# A table of density and lattice parameter a for crystals of space group Aem2 that contain tellurium

Below are the density and lattice parameter a of 13 crystals of space group Aem2 that contain tellurium. Each value comes from a PBEsol calculation carried out in VASP.

```
crystal     density (g/cm³)   a (Å)
ZnHg2PbTe4            6.926  9.2332
MgAg2SnTe4            5.521  9.0594
ZnCdSiTe4             5.435  8.8792
CdCu2SnTe4            6.085  8.8370
MgAg2SiTe4            5.287  8.7490
Mg4Te2SeS             3.382  8.6800
GaInHgTe4             6.506  8.6514
Al2CuAgTe4            5.357  8.6322
Cu2HgGeTe4            6.689  8.6174
Zn2AlCuTe4            5.529  8.5360
ZnCu2GeTe4            6.002  8.4736
LiGaTeS               4.037  8.4298
GaAuTeS               7.085  8.2136
```

Sorting the crystals by lattice parameter a leaves their density without any recognisable pattern. The comparison of Mg4Te2SeS with GaInHgTe4 shows that a similar lattice parameter a (8.6800 Å and 8.6514 Å) does not imply a similar density (3.382 g/cm³ and 6.506 g/cm³).